This table shows the density of states near the Fermi level and work function of 13 films that contain carbon. None of the values is measured: all were calculated in CP2K 2026.2 with PBE. The crystal structures were relaxed beforehand with PBEsol, a different method from the one used for these values.

```
crystal,crystal structure,film,DOS within 0.2 eV of the Fermi level (states/eV per atom),work function (eV)
TiMoC(11-20),P3m1,4.5 Å,0.816,3.5
TiNbAlC(11-20),P-3m1,7.7 Å,0.649,3.4
HfNbCN(11-20),P3m1,7.7 Å,0.610,3.8
Si5C(100),Imm2,5.3 Å,0.550,5.1
CaCO(100),I4mm,9.0 Å,0.547,2.6
ZrHf2CN2(10-10),P-3m1,5.6 Å,0.500,3.8
Nb3CN2(001),Immm,9.4 Å,0.463,3.4
Ta2VC3(010),Immm,6.5 Å,0.461,3.8
Zr2CN(10-10),R-3m,3.8 Å,0.367,2.5
W2CO(11-20),P3m1,8.8 Å,0.342,4.6
ZrTa2C3(10-10),P-3m1,11.0 Å,0.282,4.5
Hf2TiC3(001),Immm,9.6 Å,0.250,3.2
HfTiC2(110),P4/mmm,6.7 Å,0.232,4.1
```

In this table the work function and the density of states near the Fermi level show no clear relation to each other. Of all the crystals listed, TiMoC(11-20) has the highest density of states near the Fermi level, at 0.816 states/eV per atom. The lowest density of states near the Fermi level belongs to HfTiC2(110), at 0.232 states/eV per atom.